## Calculated electronic permittivity and formation energy for crystals of space group C2/m

We calculated the electronic permittivity and formation energy of 7 crystals of space group C2/m with PBEsol in VASP 6.6.1. The table gives the values.

```
crystal     electronic relative permittivity  formation energy (eV/atom)
Sc3Ga2N5                               9.685                       -1.28
Sc2Al3GaN6                             7.527                       -1.36
Mg5ZnS6                                6.053                       -1.33
Ba2BiSbO6                              5.473                       -2.17
NaTi2BiO6                              4.633                       -2.48
LuYO3                                  4.566                       -3.61
ZrSi2GeO8                              4.314                       -2.59
```

Sc3Ga2N5 gave the highest formation energy of all the crystals listed (-1.28 eV/atom), and LuYO3 gave the lowest formation energy (-3.61 eV/atom). Across the table, the electronic permittivity was generally higher for crystals whose formation energy was higher. Against this tendency, Mg5ZnS6 had a higher formation energy than Sc2Al3GaN6 (-1.33 eV/atom against -1.36 eV/atom) but an electronic permittivity that was lower (6.053 against 7.527).